For this exercise we took 13 crystals that contain bromine and calculated their mean nearest-neighbour distance and maximum zone-centre phonon frequency without LO shift with optB88-vdW, using SIESTA. The results are in the table.

```json
[
  {"crystal": "Ca2H2BrCl (P4mm)", "mean nearest-neighbour distance (Å)": 2.525, "max. phonon at Γ, no LO shift (cm⁻¹)": 1033},
  {"crystal": "Y3C2Br (P-3m1)", "mean nearest-neighbour distance (Å)": 2.567, "max. phonon at Γ, no LO shift (cm⁻¹)": 534},
  {"crystal": "BaBrF (P4/nmm)", "mean nearest-neighbour distance (Å)": 2.932, "max. phonon at Γ, no LO shift (cm⁻¹)": 263},
  {"crystal": "TaSbBr8 (P2/m)", "mean nearest-neighbour distance (Å)": 2.581, "max. phonon at Γ, no LO shift (cm⁻¹)": 243},
  {"crystal": "TaBiBr8 (P2/m)", "mean nearest-neighbour distance (Å)": 2.602, "max. phonon at Γ, no LO shift (cm⁻¹)": 243},
  {"crystal": "Cd2AsBr (R3m)", "mean nearest-neighbour distance (Å)": 2.650, "max. phonon at Γ, no LO shift (cm⁻¹)": 207},
  {"crystal": "InCuBr4 (C2/m)", "mean nearest-neighbour distance (Å)": 2.707, "max. phonon at Γ, no LO shift (cm⁻¹)": 199},
  {"crystal": "NaYAsBr (P4/mmm)", "mean nearest-neighbour distance (Å)": 2.890, "max. phonon at Γ, no LO shift (cm⁻¹)": 194},
  {"crystal": "NaInBr4 (P3m1)", "mean nearest-neighbour distance (Å)": 2.920, "max. phonon at Γ, no LO shift (cm⁻¹)": 172},
  {"crystal": "CuBr (P4/nmm)", "mean nearest-neighbour distance (Å)": 2.559, "max. phonon at Γ, no LO shift (cm⁻¹)": 170},
  {"crystal": "RbHgBr3 (cubic perovskite)", "mean nearest-neighbour distance (Å)": 3.023, "max. phonon at Γ, no LO shift (cm⁻¹)": 167},
  {"crystal": "TlBr (CsCl type)", "mean nearest-neighbour distance (Å)": 3.472, "max. phonon at Γ, no LO shift (cm⁻¹)": 49},
  {"crystal": "InBr (CsCl type)", "mean nearest-neighbour distance (Å)": 3.457, "max. phonon at Γ, no LO shift (cm⁻¹)": 31}
]
```

The largest mean nearest-neighbour distance in the table belonged to TlBr, with 3.472 Å, and the smallest to Ca2H2BrCl, with 2.525 Å. As a rule, a larger mean nearest-neighbour distance went along with a lower maximum zone-centre phonon frequency without LO shift in this table. The rule was a tendency, and it had exceptions.

The trend breaks for BaBrF and CuBr. Although the mean nearest-neighbour distance of BaBrF is larger (2.932 Å, compared with 2.559 Å for CuBr), the maximum zone-centre phonon frequency without LO shift of BaBrF is higher (263 cm⁻¹, compared with 170 cm⁻¹). The mean nearest-neighbour distance alone did not fix the maximum zone-centre phonon frequency without LO shift. For example, Ca2H2BrCl (2.525 Å) and CuBr (2.559 Å) were very close in mean nearest-neighbour distance, but their maximum zone-centre phonon frequency without LO shift values, 1033 cm⁻¹ and 170 cm⁻¹, were clearly apart.